The table holds calculated maximum atomic spin moments for 12 crystals of four elements. The method was PW91, and the program was VASP. Before these calculations, the structures had been relaxed with PBEsol. The mean atomic mass is not a calculated result. It follows from the formula.

```
crystal,max. spin moment of an atom (μB),mean atomic mass (u)
KLaRu2O6 (P4/mmm),0.00,47.61
HfTiW2O8 (P2/m),0.27,60.17
CaCoAgAs2 (I-4m2),0.76,71.34
HfTi2VO8 (P-1),0.89,37.76
Sr3LiIrO6 (R-3c),1.06,50.73
BaSrRu2O6 (Imm2),1.13,52.31
TiNbV2O8 (Pm),1.25,30.89
Mn6ZnSnC2 (P4/mmm),1.67,53.77
La4Mn3FeSi4 (Pmm2),1.90,74.05
Fe3Ni4Pd3Pt2 (P2/m),3.04,92.64
MnCo2Ni4Pt (I4/mmm),3.16,75.33
K2MnAgF6 (Fm-3m),3.73,35.50
```

The maximum atomic spin moment ranges from 0.00 μB for KLaRu2O6 to 3.73 μB for K2MnAgF6. Compare the mean atomic mass with the maximum atomic spin moment. No clear pattern appears. On average, the maximum atomic spin moment is 0.77 μB for the crystals that contain oxygen, of which there are 6. It is 2.38 μB for the rest. The calculations say nothing about whether each crystal can actually be made. Some of them exist only on paper.